A table of maximum zone-centre phonon frequency without LO shift, Young's modulus, Debye temperature and Poisson's ratio for crystals that contain niobium

Below are the maximum zone-centre phonon frequency without LO shift, Young's modulus, Debye temperature and Poisson's ratio of 15 crystals that contain niobium. All values were calculated with PET-OMAD-S in UPET.

| crystal | structure | max. phonon at Γ, no LO shift (cm⁻¹) | Young's modulus (GPa) | elastic Debye temperature (K) | Poisson's ratio |
|---|---|---|---|---|---|
| ZrNb3Al2C2 | P3m1 | 643 | 247 | 538.24 | 0.2235 |
| TaNbN2 | Imm2 | 555 | 485 | 609.17 | 0.2372 |
| Hf3NbN4 | Cmmm | 575 | 381 | 511.89 | 0.2508 |
| TiNb2C3 | Immm | 631 | 382 | 699.80 | 0.2566 |
| TaNbMoP3 | P-6 | 381 | 279 | 482.71 | 0.2630 |
| NbVO5 | Cc | 941 | 149 | 522.22 | 0.2636 |
| TiTa4NbC6 | Cm | 708 | 398 | 541.65 | 0.2704 |
| Ti2Nb2Si3Ge | Pmm2 | 429 | 155 | 423.98 | 0.3044 |
| TaNbSi2 | Amm2 | 415 | 151 | 337.94 | 0.3545 |
| NbMo | P2_1/m | 240 | 163 | 329.52 | 0.3652 |
| TaNbW2 | Pmmm | 250 | 181 | 266.77 | 0.3658 |
| Nb2Ag | Fmmm | 202 | 111 | 269.27 | 0.3735 |
| TiNbMo2 | Cmmm | 238 | 133 | 314.61 | 0.3801 |
| TiNbMo2 | F-43m | 278 | 126 | 305.48 | 0.3883 |
| ZrNbV4 | Cm | 321 | 42 | 195.58 | 0.4517 |

As a tendency, the maximum zone-centre phonon frequency without LO shift increases with the Debye temperature, so crystals with a higher Debye temperature mostly show a higher maximum zone-centre phonon frequency without LO shift. The tendency does not hold for TiNbMo2 (Cmmm) and ZrNbV4. Although the Debye temperature of TiNbMo2 (Cmmm) is higher (314.61 K against 195.58 K), its maximum zone-centre phonon frequency without LO shift is lower (238 cm⁻¹ against 321 cm⁻¹).

On average, the maximum zone-centre phonon frequency without LO shift is 661 cm⁻¹ for the 3 crystals that contain carbon and 402 cm⁻¹ for the rest. NbVO5 has the highest maximum zone-centre phonon frequency without LO shift in the table, 941 cm⁻¹, and Nb2Ag has the lowest, 202 cm⁻¹.